Table of films that contain niobium with work function and surface energy

This table covers 11 films that contain niobium. For each crystal it gives the work function and surface energy. The values come from calculations with PBEsol in GPAW.

| crystal | crystal structure | film | work function (eV) | surface energy (J/m²) |
|---|---|---|---|---|
| NbPSe(001) | Immm | 12.4 Å | 4.947 | 1.176 |
| NbInNi2(110) | P4/mmm | 8.9 Å | 4.299 | 1.452 |
| NbS(11-20) | WC type | 9.8 Å | 4.161 | 1.535 |
| NbC(001) | rock salt | 8.9 Å | 3.660 | 1.714 |
| Nb3Sn(111) | Cu3Au type | 9.6 Å | 4.627 | 1.833 |
| Ta3Nb2C5(010) | Immm | 4.4 Å | 3.419 | 1.928 |
| NbAs(100) | I4_1md | 3.4 Å | 4.915 | 2.014 |
| NbGe2(0001) | P6_222 | 6.8 Å | 4.235 | 2.040 |
| NbFe2(10-10) | P6_3/mmc | 8.1 Å | 4.320 | 3.194 |
| Nb3V2N5(010) | Amm2 | 21.4 Å | 4.015 | 3.444 |
| Ta2NbV2C5(001) | Immm | 15.3 Å | 4.239 | 3.788 |

The surface energy ranges from 1.176 J/m² for NbPSe(001) to 3.788 J/m² for Ta2NbV2C5(001). There is no clear link between the work function and the surface energy in this set. NbGe2(0001) (4.235 eV) and Ta2NbV2C5(001) (4.239 eV) are close in work function. In surface energy they are far apart, at 2.040 J/m² and 3.788 J/m².